Ran 10 films with (001) faces in MACE with MACE-MPA-0. The table lists the resulting mean nearest-neighbour distance and surface energy.

| crystal | crystal structure | film | mean nearest-neighbour distance (Å) | surface energy (J/m²) |
|---|---|---|---|---|
| RbCl(001) | rock salt | 16.7 Å | 3.311 | 0.12 |
| Sc5PN4(001) | I4/m | 4.8 Å | 2.156 | 0.78 |
| Au(001) | I4/mmm | 7.2 Å | 2.821 | 1.07 |
| LuN(001) | rock salt | 9.4 Å | 2.288 | 1.12 |
| CoCu(001) | P2/m | 12.1 Å | 2.451 | 1.60 |
| TiPt(001) | Pmma | 19.3 Å | 2.713 | 1.69 |
| Pd2Pt3(001) | C2/m | 8.7 Å | 2.729 | 1.91 |
| SnO2(001) | rutile | 4.8 Å | 1.984 | 1.97 |
| Fe(001) | bcc | 11.3 Å | 2.474 | 2.50 |
| Co(001) | fcc | 19.4 Å | 2.461 | 2.61 |

The surface energy of Co(001) is the highest here, 2.61 J/m². That of RbCl(001) is the lowest, 0.12 J/m². Sorting by surface energy says little about mean nearest-neighbour distance here.